# Crystals that contain ruthenium and their calculated density of states near the Fermi level and degree of spin polarisation near the Fermi level

We calculated the density of states near the Fermi level and degree of spin polarisation near the Fermi level of 10 crystals that contain ruthenium using LDA as implemented in VASP, and the results are collected in the following table. The crystal structures used in these calculations had previously been relaxed at the r2SCAN level. The column of mean atomic masses is derived from the formulas and is not a result of the calculations.

\begin{tabular}{lrrr}
\hline
crystal & DOS within 0.2 eV of the Fermi level (states/eV per atom) & mean atomic mass (u) & degree of spin polarisation (\%) \\
\hline
Ba2NbRuO6 (P4/mmm) & 0.414 & 56 & 4.7 \\
SrRuO3 (Imma) & 0.731 & 47 & 5.5 \\
SrRuO3 (cubic perovskite) & 0.868 & 47 & 12.2 \\
ZrRuPb2O6 (Fm-3m) & 0.434 & 70 & 31.9 \\
Ba2NbRuO6 (Fm-3m) & 0.428 & 56 & 43.9 \\
Sr2HfRuO6 (I4/m) & 0.328 & 55 & 68.1 \\
Sr2ZrRuO6 (I4/m) & 0.321 & 46 & 68.2 \\
V2MnRuO6 (R3) & 0.721 & 35 & 68.9 \\
TiV2RuO6 (R3) & 0.631 & 35 & 74.4 \\
V2CoRuO6 (R3) & 0.609 & 36 & 82.9 \\
\hline
\end{tabular}

Among the crystals in the table, V2CoRuO6 has the highest degree of spin polarisation near the Fermi level (82.9 %), whereas Ba2NbRuO6 (P4/mmm) has the lowest (4.7 %). In general, a higher mean atomic mass goes along with a lower degree of spin polarisation near the Fermi level in this set. For Ba2NbRuO6 (Fm-3m) and SrRuO3 (Imma) the tendency does not hold. With 56 u, the mean atomic mass of Ba2NbRuO6 (Fm-3m) is higher than the 47 u of SrRuO3 (Imma), yet its degree of spin polarisation near the Fermi level, 43.9 %, is higher than 5.5 %. A mean degree of spin polarisation near the Fermi level of 75.4 % is found for the 3 crystals that contain vanadium, against 33.5 % for the remaining crystals.